**Results for films that contain selenium: ionisation energy and minimum direct gap**

For 15 films that contain selenium, the ionisation energy and minimum direct gap were calculated with HSE06@PBE using GPAW 26.7.0, and the results are collected in the table below. The geometries come from an earlier relaxation with r2SCAN.

| crystal | crystal structure | film | ionisation energy (eV) | minimum direct gap (eV) |
|---|---|---|---|---|
| BaSe(110) | rock salt | 6.9 Å | 4.080 | 1.90 |
| Pb2TeSe(001) | C2/m | 7.3 Å | 4.410 | 0.76 |
| PbSe(001) | rock salt | 15.5 Å | 4.753 | 1.12 |
| BaSe2(010) | C2/c | 9.6 Å | 4.878 | 1.82 |
| Tl3AsSe3(11-20) | R3m | 9.8 Å | 5.053 | 1.85 |
| MgPbSe2(11-20) | R-3m | 4.1 Å | 5.779 | 3.23 |
| Zn3TeSeS(100) | Imm2 | 8.1 Å | 5.865 | 2.43 |
| Cd2TeSe(110) | Pmn2_1 | 8.0 Å | 5.911 | 1.74 |
| Mg4Se3S(11-20) | P-6m2 | 6.7 Å | 6.115 | 3.20 |
| CdSe(10-10) | wurtzite | 7.5 Å | 6.257 | 2.10 |
| ZnCdSe2(11-20) | R3m | 6.2 Å | 6.275 | 2.50 |
| BeSe(110) | zinc blende | 14.6 Å | 6.439 | 3.74 |
| Cd5SeS4(100) | Imm2 | 4.2 Å | 6.569 | 2.92 |
| Cs2SeBr6(111) | Fm-3m | 18.5 Å | 6.768 | 2.82 |
| CdSeO4(100) | Pmn2_1 | 9.9 Å | 9.229 | 4.30 |

Of the crystals in the table, CdSeO4(100) has the highest ionisation energy (9.229 eV) and BaSe(110) the lowest ionisation energy (4.080 eV). The minimum direct gap and the ionisation energy broadly move together. A crystal with a larger minimum direct gap will usually have a higher ionisation energy, though not always.

MgPbSe2(11-20) and CdSe(10-10) go against this tendency. The minimum direct gap is larger for MgPbSe2(11-20) (3.23 eV) than for CdSe(10-10) (2.10 eV), whereas the ionisation energy of MgPbSe2(11-20), 5.779 eV, is lower than that of CdSe(10-10), 6.257 eV. Of the crystals in the table, 5 contain cadmium. Their mean ionisation energy is 6.848 eV, whereas that of the rest is 5.414 eV.